### Ionisation energy, surface energy and band gap calculated for films that contain phosphorus

The table below lists the ionisation energy, surface energy and band gap of 12 films that contain phosphorus, all calculated with PBEsol in Quantum ESPRESSO.

```
crystal             crystal structure    film  ionisation energy (eV)  surface energy (J/m²)  band gap (eV)
ZnIn4P4S(11-20)                   R3m   4.1 Å                    5.41                  0.520            1.7
Al2PN(11-20)                     P3m1   5.2 Å                    5.39                  0.805            1.4
Al5AsP2N2(11-20)                  R3m   7.1 Å                    5.27                  0.435            1.3
AlGaInP3(11-20)                  P3m1   7.9 Å                    5.46                  0.782            1.3
AlGaPN(010)                        Cm   5.2 Å                    5.23                  1.035            1.2
AlGa3As2P2(11-20)                 R3m   7.9 Å                    5.26                  0.777            1.0
AlGa2Sb2P(11-20)                 P3m1   8.4 Å                    4.88                  0.538            0.7
Ga3SbAsP(010)                    Imm2   8.1 Å                    4.66                  0.634            0.6
GaIn3P4(11-20)                    R3m   6.1 Å                    5.27                  0.733            0.5
Ga2In3As2P3(11-20)                R3m   6.1 Å                    5.18                  0.677            0.4
ZnGeAsP(11-20)                    R3m   7.8 Å                    5.08                  0.705            0.4
Al5As4P(100)                      I-4  13.4 Å                    4.82                  1.389            0.3
```

Crystals with a larger band gap mostly had a higher ionisation energy as well. Comparing AlGaPN(010) with GaIn3P4(11-20) went against the tendency: the band gap of AlGaPN(010) was larger (1.2 eV against 0.5 eV), yet its ionisation energy was lower (5.23 eV against 5.27 eV).

Of the crystals in the table, ZnIn4P4S(11-20) had the largest band gap, at 1.7 eV, and Al5As4P(100) the smallest band gap, at 0.3 eV. A mean band gap of 1.3 eV was found for the 3 crystals that contain nitrogen, and one of 0.8 eV for all others.